Crystals that contain germanium: calculated density and mean nearest-neighbour distance

We calculated the density and mean nearest-neighbour distance of 11 crystals that contain germanium at the WC level with SIESTA. The values are listed in the table below. We note that the mean atomic mass follows from the composition and was not computed.

```
crystal	structure	density (g/cm³)	mean nearest-neighbour distance (Å)	mean atomic mass (u)
SiGe3O8	C2/m	5.62	1.8375	31
TiGeO4	Cmmm	5.06	1.9249	31
GeO2	fluorite	6.18	2.0900	35
Si5Ge2C3	P3m1	3.88	2.1019	32
GeSn2C	Pm	6.35	2.1989	81
ZnAu2GeS4	I-42m	6.45	2.3502	83
CoNiSiGe	P2_1	7.81	2.3541	55
Si2GeSn	P3m1	4.22	2.4676	62
Ti3AlGe	Pm-3m	4.03	2.5147	49
GeSnS2	R-3m	4.86	2.7599	64
GeBi2Te2Se2	Imm2	6.97	2.8085	129
```

The mean atomic mass and the mean nearest-neighbour distance are positively correlated in this set, in that a higher mean atomic mass usually goes together with a larger mean nearest-neighbour distance. A comparison of GeSn2C and Ti3AlGe runs against this tendency. GeSn2C has the higher mean atomic mass of the two (81 u against 49 u), while its mean nearest-neighbour distance (2.1989 Å) is smaller than that of Ti3AlGe (2.5147 Å). The mean nearest-neighbour distance ranges from 1.8375 Å for SiGe3O8 to 2.8085 Å for GeBi2Te2Se2.